### Data set: band gaps of crystals of space group Pm that contain boron

GPAW 26.7.0 was used with LDA to calculate the band gaps of the 8 crystals of space group Pm that contain boron tabulated below. Geometry relaxation was done separately with PBE, and the resulting structures were used as they stood. The mean atomic mass is not a calculated result. It follows directly from the chemical formula.

```
crystal      mean atomic mass (u)  band gap (eV)
GaInB2N4                     32.8          1.806
AlGaInBN4                    34.8          1.457
AlInB2N4                     27.4          0.713
Ga3In4BN8                    49.5          0.331
Ni3OsB4                      51.2          0.000
In2BSb2As                    93.1          0.000
FeCo2NiB4                    34.5          0.000
Ga2B2Sb2AsP                  63.8          0.000
```

Of the crystals in the table, 4 contain nitrogen. Their mean band gap is 1.077 eV, whereas the others average 0.000 eV. There is a broad tendency for a larger band gap to go with a lower mean atomic mass. One counter-example is Ga3In4BN8, whose band gap of 0.331 eV is larger than the 0.000 eV of FeCo2NiB4. Even so, its mean atomic mass is higher, at 49.5 u compared with 34.5 u. Whether each of these crystals can be made is not shown by the calculations, and some of them exist only on paper.